A table of band gaps for crystals that contain fluorine

We start with 7 crystals that contain fluorine. Their band gaps were calculated with HSE06+D3(BJ) in the unnamed plane-wave code, and the table shows the results. The structures themselves come from an earlier relaxation with PBEsol, not from the method used for the properties. Unlike the other columns, the mean atomic mass needs no calculation of this kind, since it is fixed by the formula.

| crystal | structure | band gap (eV) | mean atomic mass (u) |
|---|---|---|---|
| MgHgH3F | Amm2 | 1.16 | 41.15 |
| Li3Ag2F5 | Immm | 2.61 | 33.16 |
| TiF2 | fluorite | 2.78 | 28.62 |
| MgZnH3F | Amm2 | 2.81 | 18.62 |
| MgCdH3F | Amm2 | 2.96 | 26.46 |
| RbKAl2F8 | Cmmm | 9.44 | 27.54 |
| NaLi4F5 | I4/mmm | 10.24 | 14.57 |

Crystals with a higher mean atomic mass tend to have a smaller band gap, although the trend is not strict. Not every pair follows this pattern. Compare RbKAl2F8 and MgZnH3F: RbKAl2F8 has the higher mean atomic mass, 27.54 u to 18.62 u, and still its band gap, 9.44 eV, is larger than the 2.81 eV of MgZnH3F. The series MgZnH3F 2.81 eV, MgCdH3F 2.96 eV, MgHgH3F 1.16 eV shows no steady group trend: as the element that changes moves down its group, the band gap goes up at some steps and down at others. At one end of the range is NaLi4F5, whose band gap is largest in the table at 10.24 eV, and at the other end is MgHgH3F, whose band gap is smallest, at 1.16 eV.